### Computed work function and surface energy across films with (010) faces

Here you will find 20 films with (010) faces together with their work function and surface energy. Every value comes from an LDA calculation run in VASP 6.6.1.

```
crystal          crystal structure    film  work function (eV)  surface energy (J/m²)
TaNbW2O8(010)                 Cmmm   7.0 Å                 5.5                   1.39
Fe2Co(010)                    Cmmm  11.8 Å                 5.2                   2.87
Al4InSbAs4(010)               Imm2   6.2 Å                 5.2                   0.83
Ga2InAs3(010)                 Imm2   6.1 Å                 5.2                   0.79
MnNiP(010)                    Pnma   3.4 Å                 5.0                   2.37
NbMo5(010)                    Cmmm   6.7 Å                 5.0                   3.31
NiPtSi2(010)                Pmc2_1  11.5 Å                 5.0                   2.44
FeCo2Pt(010)                  C2/m   7.7 Å                 4.9                   2.78
Nb2AsP(010)                   Imm2   6.8 Å                 4.8                   2.80
Ta2NbN3(010)                  Ima2   8.9 Å                 4.8                   3.73
InSb(010)                     Pmmn   8.8 Å                 4.6                   0.47
NiPdGe2(010)                Pmc2_1   5.9 Å                 4.6                   1.83
TaSiGe(010)                   Fdd2   6.5 Å                 4.5                   2.25
Ta2VCN2(010)                  Amm2   8.9 Å                 4.5                   3.92
TiNbO4(010)                   Cmmm   6.7 Å                 4.4                   0.84
RbKRe4As4(010)                C2/m   7.9 Å                 4.4                   1.52
NiAuSn8(010)                  C222  22.8 Å                 4.3                   0.54
Ti3AlCu2(010)                 Pmmn  16.7 Å                 4.0                   2.32
CaHfSi2(010)                  Amm2   6.0 Å                 3.9                   1.78
LiMg2Sn(010)                    Cm   8.3 Å                 3.8                   0.59
```

Of all entries, InSb(010) has the lowest surface energy and Ta2VCN2(010) the highest, at 0.47 J/m² and 3.92 J/m² respectively. Knowing the surface energy of a crystal here tells you little about its work function. The mean surface energy is 0.70 J/m² for the 3 crystals that contain indium and 2.19 J/m² for all the others.